### Crystals that contain iodine: Young's modulus and elastic constant C13

Calculations with PBEsol in GPAW 26.7.0 supplied the Young's modulus and elastic constant C13 shown for the 9 crystals that contain iodine in this table.

```
crystal,Young's modulus (GPa),C13 (GPa)
MgScSe2I (I-4m2),35.27,40.4
CsGeI2F (P4/mmm),39.37,15.7
KSr2AsI2 (P-6m2),33.75,11.8
CsGeI2Cl (P4/mmm),35.11,11.2
CsGeI2Br (P4/mmm),33.75,9.8
Zn2PI (P3m1),38.73,7.9
Cs3I2Br (P4/mmm),20.29,7.1
Rb2SnPbI6 (P4/mmm),19.57,4.4
NaSr2SiI (P4mm),17.58,1.5
```

As a rule, though with exceptions, a crystal whose Young's modulus is higher also has a higher elastic constant C13. Among the crystals that break the pattern are Zn2PI and KSr2AsI2, where a higher Young's modulus for Zn2PI (38.73 GPa against 33.75 GPa) goes with a lower elastic constant C13 (7.9 GPa against 11.8 GPa). Replacing one element by the next one down its group lowers the elastic constant C13 at every step: CsGeI2F 15.7 GPa, CsGeI2Cl 11.2 GPa, CsGeI2Br 9.8 GPa.